### Table of band gap on the k-point mesh and maximum atomic spin moment for crystals that contain vanadium

The table below lists the band gap on the k-point mesh and maximum atomic spin moment of 6 crystals that contain vanadium, calculated with r2SCAN in VASP 6.6.1. The crystal structures had been relaxed with PBE+U before these calculations. Zero stands for any gap under 0.1 eV. The mean atomic mass follows from the formula, so it is not a calculated result.

<table>
<tr><th>crystal</th><th>structure</th><th>gap on the k-point mesh (eV)</th><th>max. spin moment of an atom (μB)</th><th>mean atomic mass (u)</th></tr>
<tr><td>LiVZnO4</td><td>P4_122</td><td>2.1</td><td>0.0</td><td>26.8</td></tr>
<tr><td>NaVCdF6</td><td>P-31c</td><td>1.2</td><td>1.9</td><td>33.4</td></tr>
<tr><td>Ca2VPdO5</td><td>P-1</td><td>0.0</td><td>0.8</td><td>35.3</td></tr>
<tr><td>Y3VPbO8</td><td>Cmcm</td><td>2.4</td><td>0.0</td><td>50.2</td></tr>
<tr><td>Ba2VSbO6</td><td>I4/mmm</td><td>0.7</td><td>1.8</td><td>54.3</td></tr>
<tr><td>Lu3V2Sb3O14</td><td>C2</td><td>0.0</td><td>2.7</td><td>55.3</td></tr>
</table>

Taken as a whole, the table shows a tendency for the band gap on the k-point mesh to be smaller in crystals whose maximum atomic spin moment is larger. Not every pair follows the pattern. For NaVCdF6 and Ca2VPdO5, the maximum atomic spin moments are 1.9 μB and 0.8 μB, so NaVCdF6 has the larger maximum atomic spin moment, yet the band gaps on the k-point mesh are 1.2 eV and 0.0 eV, and the band gap on the k-point mesh of NaVCdF6 is the larger one.